Listed below are 7 crystals of space group P3m1 that contain antimony. For each, the formation energy and lattice parameter a were obtained by calculation with revTPSS in VASP.

```
crystal	formation energy (eV/atom)	a (Å)
GaInSb2	-0.032	4.465
Ga2SbP	-0.147	4.081
AlGaInSb3	-0.055	4.440
Ga2SbN	-0.061	3.163
B2SbN	0.797	3.181
In2SbP	-0.037	4.393
Al2SbP	-0.251	4.101
```

With respect to the formation energy, the extremes are B2SbN at 0.797 eV/atom and Al2SbP at −0.251 eV/atom. For the crystals in the table, the formation energy does not follow the lattice parameter a in any evident way. The lattice parameter a hardly distinguishes Ga2SbN from B2SbN (3.163 Å against 3.181 Å). The formation energy, however, is −0.061 eV/atom for Ga2SbN and 0.797 eV/atom for B2SbN.